**Computed formation energy, elastic constant C44, transverse speed of sound and volume per atom of crystals of three elements**

We run MACE-MPA-0 calculations in MACE 0.3.16 on 9 crystals of three elements and collect their formation energy, elastic constant C44, transverse speed of sound and volume per atom in the table below.

```
crystal            formation energy (eV/atom)  C44 (GPa)  transverse speed of sound (km/s)  volume per atom (Å³)
La4InTe3 (I4/mmm)                      -1.339      10.95                              1.90                  34.5
Pb5Te4Se (R-3m)                        -0.456      30.60                              1.63                  34.3
ZrNbSi (P3m1)                          -0.145      41.18                              1.74                  19.4
HfSO (P2_13)                           -2.657      58.68                              2.71                  15.3
LaAl7Au3 (R-3c)                        -0.520      60.76                              2.69                  18.8
Al3CoRh (P3m1)                         -0.648      74.28                              3.62                  14.7
FeNi3Pd2 (P4mm)                         0.006     116.06                              2.79                  12.7
HfCrC2 (R-3m)                          -0.400     200.63                              3.93                  10.2
Hf2Nb3C5 (R-3m)                        -0.764     206.31                              4.37                  11.8
```

The elastic constant C44 runs from 10.95 GPa for La4InTe3 up to 206.31 GPa for Hf2Nb3C5. If we compare any two crystals, the one with the larger volume per atom most often has the lower elastic constant C44. One exception shows up with LaAl7Au3 and HfSO: LaAl7Au3 has the larger volume per atom (18.8 Å³ against 15.3 Å³), and still its elastic constant C44 is higher, 60.76 GPa against 58.68 GPa.